# Computed maximum zone-centre phonon frequency without LO shift and net spin moment per atom for crystals of two elements

Using the unnamed code and PBE, we obtained the maximum zone-centre phonon frequency without LO shift and net spin moment per atom of 18 crystals of two elements, listed in the table that follows.

```
crystal	structure	max. phonon at Γ, no LO shift (cm⁻¹)	net moment per atom (μB)
MnHg	CsCl type	138.0	2.0
MnPt3	Cu3Au type	197.9	1.1
MnZn3	Cu3Au type	222.9	0.7
Ni2Pt	I4/mmm	245.9	0.6
Cr2Br5	C2/c	250.9	1.0
FePt2	I4/mmm	254.4	1.2
FeSb3	Im-3	258.0	0.2
NbMn	Cmmm	258.2	0.4
Co2Cu	I4/mmm	261.0	1.1
Fe3Ni2	Fmmm	298.9	1.7
Cr2Cl5	C2/c	305.4	1.0
MnGe2	I4/mcm	305.7	0.5
Fe3Si	Fm-3m	330.9	1.2
Cr2S3	R-3	347.7	0.0
Gd2O3	P-3m1	452.2	2.8
Mn4P	Pm-3m	548.6	2.6
VO2	rutile	660.5	0.3
Fe4C	Pm-3m	662.3	1.6
```

Knowing the maximum zone-centre phonon frequency without LO shift of a crystal in this set says little about its net spin moment per atom. VO2 and Fe4C have almost the same maximum zone-centre phonon frequency without LO shift (660.5 cm⁻¹ and 662.3 cm⁻¹) but a clearly different net spin moment per atom: 0.3 μB against 1.6 μB.